I calculated the density and mean nearest-neighbour distance of 9 crystals of space group Pmm2 with PBE, using VASP 6.6.1, and the values are collected in the table below. The column with the mean atomic mass is taken from the formula, not from the calculations.

```
crystal       mean atomic mass (u)  density (g/cm³)  mean nearest-neighbour distance (Å)
In2Au2SbAs2P                 115.8            7.073                                2.520
Pd12Sn3Sb                    109.7           11.051                                2.810
ZrHfAlAsTe2                  104.5            7.525                                2.832
HfTi2Ta3N6                    75.1           11.779                                2.175
TaVP2                         73.5            8.285                                2.449
CoMoSiGe                      63.9            7.986                                2.505
CsGaSO                        62.7            4.312                                2.284
Ti2NbVSi8                     38.7            4.519                                2.502
YInB2N4                       35.2            5.121                                1.660
```

The spread in mean nearest-neighbour distance is set by ZrHfAlAsTe2, at 2.832 Å, and YInB2N4, at 1.660 Å. There is a loose tendency for crystals with a larger mean nearest-neighbour distance to have a higher mean atomic mass too.

I'd point out Ti2NbVSi8 and HfTi2Ta3N6 as a counterexample. Ti2NbVSi8 has a mean nearest-neighbour distance of 2.502 Å and HfTi2Ta3N6 one of 2.175 Å, while their mean atomic masses are 38.7 u and 75.1 u, so the mean atomic mass of Ti2NbVSi8 is lower. The mean atomic mass of In2Au2SbAs2P is 115.8 u and that of Ti2NbVSi8 is 38.7 u, even though their mean nearest-neighbour distances are nearly equal (2.520 Å and 2.502 Å).